# Project table of crystals of space group Cm that contain tin with density, density of states near the Fermi level and volume per atom

The table below lists the density, density of states near the Fermi level and volume per atom of 13 crystals of space group Cm that contain tin, all calculated with PBE in VASP 6.6.1. Whether all of these crystals can be made is not something these calculations reveal. Some of them exist only on paper.

| crystal | density (g/cm³) | DOS within 0.2 eV of the Fermi level (states/eV per atom) | volume per atom (Å³) |
|---|---|---|---|
| Si4GeSn3 | 4.28 | 0.03 | 26.256 |
| Ge7Sn | 5.13 | 0.04 | 25.357 |
| Si2GeSn5 | 4.91 | 0.05 | 30.512 |
| SiSnPb | 5.99 | 0.13 | 32.700 |
| Si2Ge2SnC | 4.77 | 0.17 | 19.288 |
| GeSn2Pb3 | 6.80 | 0.22 | 37.894 |
| In3CuSn | 7.23 | 0.42 | 24.203 |
| TiReSnTe6 | 6.69 | 0.46 | 30.831 |
| Ga2Ni3Sn2 | 7.94 | 0.48 | 16.528 |
| Ni3Sn2Bi2 | 9.87 | 0.52 | 19.983 |
| In3NiSn | 7.33 | 0.52 | 23.645 |
| TiMoSnTe6 | 6.55 | 0.54 | 28.972 |
| Ni3Cu2Sn2 | 8.30 | 0.62 | 15.448 |

On the whole, the density of states near the Fermi level goes up as the density goes up. Expect some exceptions. An exception to watch for is In3CuSn. Its density of 7.23 g/cm³ is above the 6.55 g/cm³ of TiMoSnTe6, and still its density of states near the Fermi level (0.42 states/eV per atom) is lower than that of TiMoSnTe6 (0.54 states/eV per atom). The density barely differs between GeSn2Pb3 (6.80 g/cm³) and TiReSnTe6 (6.69 g/cm³). The density of states near the Fermi level does: 0.22 states/eV per atom against 0.46 states/eV per atom.